## Results for sheets that contain tellurium: work function and layer spacing

The table below lists the work function and layer spacing of 13 sheets that contain tellurium, which we calculate with rev-vdW-DF2 in VASP.

```
crystal          form  work function (eV)  layer spacing (Å)
WTe2         2 layers               4.654              7.050
VMoTe4       2 layers               5.167              6.867
Hf3Te2Se2S2  2 layers               5.098              6.463
ZrTe5        2 layers               4.622              7.331
Zr4Te5Se3    2 layers               5.102              6.554
CoTe2        4 layers               5.056              5.535
WMoTe4       2 layers               4.694              7.038
MnFeTe2      4 layers               4.565              6.471
CrCuTe2      2 layers               4.741              6.072
HfNbTe2Se2   2 layers               4.940              6.577
In2Te3       3 layers               5.445              9.491
In2GeTe4     2 layers               5.334             13.586
CrTe2        3 layers               5.301              6.130
```

The table shows no clear relation between the layer spacing and the work function. The work function ranges from 4.565 eV for MnFeTe2 to 5.445 eV for In2Te3.